Crystals that contain selenium, calculated volume per atom and density

Values of volume per atom and density for 9 crystals that contain selenium are given below. They were calculated with UPET at the PET-OMat-S level. The atomic mass column is taken from the formula. It was not calculated.

\begin{tabular}{lrrr}
\hline
crystal & volume per atom (Å³) & density (g/cm³) & mean atomic mass (u) \\
\hline
Mg4TeSeS2 (Cmmm) & 20.93 & 3.6 & 45.99 \\
MgCu4SeS4 (R3m) & 19.26 & 4.2 & 48.57 \\
LiGaSe2 (P-4m2) & 23.74 & 4.1 & 58.65 \\
Zn4Se3S (P4/mmm) & 18.84 & 5.8 & 66.31 \\
V3As2Se3 (P-62m) & 17.79 & 6.3 & 67.45 \\
LiInCo4Se8 (F-43m) & 19.97 & 5.9 & 70.66 \\
Cd4SeS3 (Amm2) & 27.05 & 4.8 & 78.10 \\
ZnIn2Te3Se (Cm) & 33.74 & 5.3 & 108.11 \\
HgCdSe2 (Pmn2\_1) & 30.38 & 6.4 & 117.74 \\
\hline
\end{tabular}

HgCdSe2 and Mg4TeSeS2 mark the two ends of the density range. The value is 6.4 g/cm³ for HgCdSe2 and 3.6 g/cm³ for Mg4TeSeS2. The mean atomic mass and the density tend to increase together in this table. An exception: ZnIn2Te3Se has a higher mean atomic mass than V3As2Se3 (108.11 u against 67.45 u), yet its density of 5.3 g/cm³ is lower than the 6.3 g/cm³ of V3As2Se3. The volume per atom of ZnIn2Te3Se is 33.74 Å³, against 17.79 Å³ for V3As2Se3. This explains why ZnIn2Te3Se is less dense despite its heavier atoms. Density is mean atomic mass over volume per atom. Of the crystals listed, 4 contain sulfur. Their mean density is 4.6 g/cm³, against 5.6 g/cm³ for the others.

Not all of these crystals are known to be makeable. The calculations do not settle this, and some exist only on paper.